### A survey of single layers that contain tellurium by calculated minimum direct gap and mean nearest-neighbour distance

Calculations with PW91 in Quantum ESPRESSO supply the minimum direct gap and mean nearest-neighbour distance of the 6 single layers that contain tellurium gathered in the following table.

```
crystal	minimum direct gap (eV)	mean nearest-neighbour distance (Å)
InTe	1.4	2.850
InBiTe2S	0.8	2.905
BiSbTe2S	1.2	2.953
Sc2PbTe4	1.3	2.981
PbSb2Te4	1.1	3.110
PbBi2Te4	1.3	3.157
```

Across these crystals, the mean nearest-neighbour distance does not follow the minimum direct gap in any evident way. Across the table, the mean nearest-neighbour distance is largest for PbBi2Te4 (3.157 Å) and smallest for InTe (2.850 Å).